# Table of density of states near the Fermi level and maximum shift of a host atom: point defects in crystals that contain indium

Using VASP at the PBEsol level, I obtained the density of states near the Fermi level and maximum shift of a host atom of 9 point defects in crystals that contain indium, as listed below.

| crystal | crystal structure | defect | DOS within 0.4 eV of the Fermi level (states/eV per atom) | max. shift of a host atom (Å) |
|---|---|---|---|---|
| Al3InAsN3 | P3m1 | As-on-N antisite (next to 1 Al), +3% biaxial strain in the (0001) plane, cell of 32 atoms | 0.11 | 0.8 |
| GaInBAs3 | P3m1 | As vacancy (next to 3 B and 1 In), cell of 23 atoms | 0.13 | 1.1 |
| In2SbP | P3m1 | P-on-In antisite (next to 1 P and 3 Sb), cell of 36 atoms | 0.15 | 0.2 |
| GaInSbN | R3m | N vacancy, cell of 27 atoms | 0.21 | 1.4 |
| In2Cu | antifluorite | Cu-on-In antisite, cell of 24 atoms | 0.35 | 0.1 |
| GaIn2Sb3 | P3m1 | In vacancy (site 2 of 2), cell of 23 atoms | 0.40 | 0.5 |
| In | R-3m | H interstitial, cell of 28 atoms | 0.43 | 0.1 |
| LuMgGa3In3 | P-4m2 | Mg-on-Ga antisite (next to 2 Ga, 6 In, 2 Lu and 2 Mg), cell of 32 atoms | 0.43 | 0.2 |
| ScTaInC | P6_3mc | Sc vacancy, +0.8% biaxial strain in the (0001) plane, cell of 31 atoms | 0.43 | 0.1 |

The mean maximum shift of a host atom is 0.8 Å among the 4 crystals that contain gallium and 0.3 Å among the others. The maximum shift of a host atom and the density of states near the Fermi level tend to move in opposite directions: where the maximum shift of a host atom is larger, the density of states near the Fermi level is mostly lower. One counterexample is the Mg-on-Ga antisite in LuMgGa3In3 compared with the Cu-on-In antisite in In2Cu. Its maximum shift of a host atom is larger (0.2 Å versus 0.1 Å), while its density of states near the Fermi level is higher (0.43 states/eV per atom versus 0.35 states/eV per atom).